Here are calculated values for 10 point defects in crystals that contain zirconium, covering maximum shift of a host atom and defect formation energy, obtained with PBEsol using VASP.

| crystal | crystal structure | defect | max. shift of a host atom (Å) | defect formation energy (eV) |
|---|---|---|---|---|
| Zr2Hf2N3 | R3m | N vacancy (next to 3 Hf and 3 Zr), cell of 27 atoms | 0.083 | 3.53 |
| Zr4TiC5 | C2/m | C vacancy (next to 2 Ti and 4 Zr), cell of 29 atoms | 0.152 | 0.82 |
| ZrTiS4 | P2_1/m | S vacancy (next to 1 Ti and 2 Zr), cell of 23 atoms | 0.479 | 2.23 |
| ZrO2 | Pca2_1 | H interstitial, cell of 25 atoms | 0.142 | 2.10 |
| ZrNbO4 | P-4m2 | O vacancy (10-fold site), cell of 23 atoms | 0.209 | 5.02 |
| Zr3HfO8 | Amm2 | Hf-on-Zr antisite (site 1 of 2), cell of 24 atoms | 0.020 | -0.29 |
| Zr5Al2C3 | R-3m | Zr vacancy (site 1 of 3), cell of 29 atoms | 0.156 | 8.10 |
| ZrHf3O8 | I-42m | Zr-on-Hf antisite (site 2 of 2), cell of 24 atoms | 0.017 | 0.30 |
| ZrSiS | P4/nmm | S-on-Si antisite, cell of 24 atoms | 0.069 | 0.45 |
| ZrTiO4 | I-4m2 | Zr-on-Ti antisite, −1% biaxial strain in the (001) plane, cell of 30 atoms | 0.130 | -0.95 |

Looking at the maximum shift of a host atom, the extremes are the S vacancy in ZrTiS4 at 0.479 Å and the Zr-on-Hf antisite in ZrHf3O8 at 0.017 Å. On the whole, a larger maximum shift of a host atom goes along with a higher defect formation energy in this set. One pair that goes against the trend is the C vacancy in Zr4TiC5 and the N vacancy in Zr2Hf2N3. The maximum shift of a host atom is 0.152 Å for the C vacancy in Zr4TiC5 and 0.083 Å for the N vacancy in Zr2Hf2N3, while the defect formation energy is 0.82 eV and 3.53 eV, so the defect formation energy of the C vacancy in Zr4TiC5 is lower despite its larger maximum shift of a host atom. For the 3 crystals that contain titanium, the mean maximum shift of a host atom is 0.254 Å. The rest of the table averages 0.099 Å. For all of these, the defects are neutral and the energies are referenced to atoms exchanged with the pure elements.